# Computed density and mean nearest-neighbour distance of crystals that contain oxygen

The table lists the density and mean nearest-neighbour distance of 13 crystals that contain oxygen, all calculated with PW91 in GPAW 26.7.0.

| crystal | structure | density (g/cm³) | mean nearest-neighbour distance (Å) |
|---|---|---|---|
| ZrSiO4 | F-43m | 2.1 | 1.6924 |
| Mg3ZnO4 | Pm-3m | 4.3 | 2.1340 |
| CaSnO3 | cubic perovskite | 5.2 | 2.1926 |
| YAlO3 | R-3c | 5.3 | 1.9744 |
| KScHfSnO6 | Pm | 5.6 | 2.0795 |
| Li2ZrWO6 | R3 | 5.8 | 1.9619 |
| KNaTa2O6 | R3 | 5.9 | 2.0586 |
| SrSnO3 | cubic perovskite | 6.1 | 2.2176 |
| KTaO3 | cubic perovskite | 6.8 | 2.1784 |
| BaSnO3 | cubic perovskite | 7.0 | 2.2570 |
| LuYO3 | P3m1 | 7.8 | 2.2501 |
| PbZrO3 | cubic perovskite | 7.9 | 2.2589 |
| HfPbO3 | cubic perovskite | 10.0 | 2.2540 |

HfPbO3 shows the highest density in the table (10.0 g/cm³), ZrSiO4 the lowest (2.1 g/cm³). The mean nearest-neighbour distance and the density broadly go together: crystals whose mean nearest-neighbour distance is larger mostly have a higher density.

Mg3ZnO4 and Li2ZrWO6 do not fit the pattern. With 2.1340 Å, Mg3ZnO4 has a larger mean nearest-neighbour distance than Li2ZrWO6 with 1.9619 Å, yet the density of Mg3ZnO4 (4.3 g/cm³) is lower than that of Li2ZrWO6 (5.8 g/cm³). A further exception is CaSnO3: its mean nearest-neighbour distance of 2.1926 Å is larger than the 2.0586 Å of KNaTa2O6, yet its density of 5.2 g/cm³ is lower than the 5.9 g/cm³ of KNaTa2O6. Down the group the density rises at each step: CaSnO3 5.2 g/cm³, SrSnO3 6.1 g/cm³, BaSnO3 7.0 g/cm³.